The following table holds distance to the site's neighbours, gap between filled and empty levels and maximum atomic spin moment of 9 point defects in crystals that contain chlorine, as computed with r2SCAN in the unnamed plane-wave code.

\begin{tabular}{lrrrrr}
\hline
crystal & crystal structure & defect & mean distance to neighbours (Å) & gap between filled and empty levels (eV) & max. spin moment of an atom (μB) \\
\hline
SrBiClO2 & Cmcm & 25\% Se & 3.63 & 0.61 & 0.4 \\
LaBr2Cl & Pm & 25\% Ca & 3.08 & 0.10 & 0.3 \\
AcCl3 & P6\_3/m & 25\% Sr & 3.06 & 0.00 & 0.1 \\
ZrTiP2Cl2 & – & Ga-doped, sheet, cell of 36 atoms & 3.00 & 0.39 & 0.2 \\
LiCl & rock salt & Mg-doped, cell of 54 atoms & 2.74 & 0.77 & 0.3 \\
Rb2MnCl6 & Fm-3m & I-doped, cell of 36 atoms & 2.67 & 0.76 & 3.1 \\
Rb3Cr2Cl9 & P6\_3/mmc & Br-doped, cell of 28 atoms & 2.60 & 2.37 & 2.7 \\
GaTeCl & – & Sn-doped, sheet, cell of 36 atoms & 2.40 & 0.61 & 0.2 \\
Rb2SnCl6 & Fm-3m & Al-doped, cell of 36 atoms & 2.32 & 0.00 & 0.1 \\
\hline
\end{tabular}

Mg-doped LiCl matches I-doped Rb2MnCl6 closely in gap between filled and empty levels (0.77 eV against 0.76 eV) but not in maximum atomic spin moment, where it has 0.3 μB against 3.1 μB. The table shows the maximum atomic spin moment mostly following the gap between filled and empty levels: larger gap between filled and empty levels, larger maximum atomic spin moment.

Compare Sn-doped GaTeCl with LaBr2Cl with 25% Ca: the gap between filled and empty levels of Sn-doped GaTeCl is larger (0.61 eV against 0.10 eV), and still its maximum atomic spin moment is smaller, at 0.2 μB against 0.3 μB. We split the table: 3 crystals contain rubidium and average 1.04 eV for the gap between filled and empty levels, the remaining ones 0.41 eV.